## Point defects in crystals that contain carbon and their computed outward shift of the neighbours and maximum shift of a host atom

For 10 point defects in crystals that contain carbon, we calculated outward shift of the neighbours and maximum shift of a host atom with Tersoff as implemented in LAMMPS, and the results are collected below.

| crystal | crystal structure | defect | mean outward shift of neighbours (Å) | max. shift of a host atom (Å) |
|---|---|---|---|---|
| SiC | P6_3mc | C vacancy (site 2 of 2), cell of 71 atoms | 0.07 | 0.08 |
| Si5C3 | P-43m | Si vacancy (next to 4 Si), cell of 31 atoms | −0.09 | 0.09 |
| Si9C | R3m | Si vacancy (site 8 of 9), cell of 39 atoms | −0.12 | 0.13 |
| Si11C | Cm | Si vacancy (site 2 of 11), cell of 35 atoms | −0.06 | 0.18 |
| SiC7 | P-42m | C vacancy (site 2 of 3), −1% biaxial strain in the (001) plane, cell of 31 atoms | 0.27 | 0.27 |
| Si3C5 | P-43m | C vacancy (next to 1 C), cell of 31 atoms | 0.29 | 0.29 |
| SiC2 | P3m1 | C vacancy (site 1 of 4), −1.2% biaxial strain in the (0001) plane, cell of 23 atoms | 0.29 | 0.30 |
| Si5C | P-6m2 | Si-on-C antisite, cell of 36 atoms | 0.32 | 0.33 |
| Si7C | P-43m | C-on-Si antisite (next to 1 C), cell of 32 atoms | −0.32 | 0.35 |
| Si3C | Pm | Si vacancy (site 2 of 9), cell of 23 atoms | −0.45 | 0.90 |

At one end of the maximum shift of a host atom range we find the Si vacancy in Si3C with 0.90 Å, and at the other end the C vacancy in SiC with 0.08 Å. In this table, the maximum shift of a host atom and the outward shift of the neighbours show no clear relation to each other.